Listed below are 9 crystals of space group R3m with their band gaps, as computed with HSE03 in VASP 6.6.1. The structures used here had been relaxed previously with a separate method, PBE. The column of mean atomic mass depends only on the formula of each crystal, not on the calculations.

\begin{tabular}{lrr}
\hline
crystal & mean atomic mass (u) & band gap (eV) \\
\hline
Al5As4P & 46.6 & 1.929 \\
BaTiO3 & 46.6 & 3.772 \\
ZnCdTe2 & 108.2 & 1.273 \\
GaAl3As4 & 56.3 & 1.739 \\
CdZnS2 & 60.5 & 2.173 \\
BeSiAs2 & 46.7 & 0.480 \\
AlInSbAs & 84.6 & 0.486 \\
BaSrTi2O6 & 41.7 & 3.548 \\
BePbAs2 & 91.5 & 0.000 \\
\hline
\end{tabular}

Crystals with a higher mean atomic mass generally have a smaller band gap. ZnCdTe2 and BeSiAs2 are one exception. ZnCdTe2 has the higher mean atomic mass of the two, 108.2 u compared with 46.7 u, while its band gap, 1.273 eV, is larger than that of BeSiAs2, 0.480 eV. The band gap ranges from 0.000 eV for BePbAs2 to 3.772 eV for BaTiO3. The mean atomic mass of BaTiO3 (46.6 u) is close to that of BeSiAs2 (46.7 u). Their band gap, however, differs clearly, at 3.772 eV and 0.480 eV. Among the crystals, the 5 that contain arsenic average 0.927 eV in band gap, against 2.692 eV for the remainder.